# Point defects in crystals that contain cobalt: computed distance to the site's neighbours and change in volume per atom

The following distance to the site's neighbours and change in volume per atom of 12 point defects in crystals that contain cobalt were calculated with MACE 0.3.16 at the MACE-MPA-0 level.

| crystal | crystal structure | defect | mean distance to neighbours (Å) | change in volume (%) |
|---|---|---|---|---|
| CoRu2Sn | Heusler | Ag-doped, cell of 32 atoms | 2.73 | 1.1 |
| CoNiPd2 | Pmm2 | 25% Fe | 2.65 | 0.5 |
| VCo4Ni3Si4 | Pm | 12.5% Cu | 2.57 | 1.0 |
| FeCo2Ni | Cmmm | 25% Al | 2.55 | 1.2 |
| Co2Cu3 | R-3m | 7.14% Ni | 2.54 | 0.0 |
| AlCo2Si2 | P-3m1 | Cu-doped, cell of 30 atoms | 2.53 | 0.7 |
| Fe7Co | Im-3m | Ga-doped, cell of 32 atoms | 2.53 | 0.3 |
| MnCo | CsCl type | Cu-doped, cell of 32 atoms | 2.53 | 0.9 |
| FeCo | C2/m | 25% Ni | 2.48 | 0.0 |
| Co3NiSi8 | Pm-3m | Ge-doped, cell of 24 atoms | 2.37 | 1.1 |
| LiCoO2 | R-3m | 12.5% Pb, +2% biaxial strain in the (0001) plane | 2.36 | 5.5 |
| CoB | Pnma | 6.25% Fe | 2.11 | 0.0 |

In this set, distances to the site's neighbours and changes in volume per atom vary without any clear connection.